### Table: density of states near the Fermi level and work function for films that contain oxygen

In this table you will find 7 films that contain oxygen. I computed their density of states near the Fermi level and work function with optB86b-vdW, running VASP 6.6.1. The geometries used here come from an earlier relaxation with PBE, which is a different method.

| crystal | crystal structure | film | DOS within 0.2 eV of the Fermi level (states/eV per atom) | work function (eV) |
|---|---|---|---|---|
| NbWO4(100) | I-4m2 | 8.0 Å | 0.256 | 3.9 |
| V2SeO3(100) | – | 9 Å, Se at the surface | 0.464 | 5.3 |
| CsO2(100) | I4/mmm | 8.9 Å | 2.156 | 3.7 |
| Ti2O(10-10) | CdI2 type | 12.9 Å | 1.053 | 3.8 |
| VO2(100) | – | 9 Å, O at the surface | 0.417 | 5.9 |
| SrCuO2(001) | Cmcm | 6.0 Å | 0.726 | 3.7 |
| V2SO3(100) | – | 9 Å, S at the surface | 0.401 | 6.0 |

The density of states near the Fermi level ranges from 0.256 states/eV per atom for NbWO4(100) up to 2.156 states/eV per atom for CsO2(100). Where the density of states near the Fermi level is higher, the work function is mostly smaller. Compare VO2(100) and NbWO4(100). The density of states near the Fermi level is 0.417 states/eV per atom for VO2(100) and 0.256 states/eV per atom for NbWO4(100), the work function 5.9 eV and 3.9 eV. Here the crystal with the higher density of states near the Fermi level has the larger work function, contrary to the trend. Among the 3 crystals that contain vanadium, the density of states near the Fermi level averages 0.427 states/eV per atom. Among the others it averages 1.048 states/eV per atom.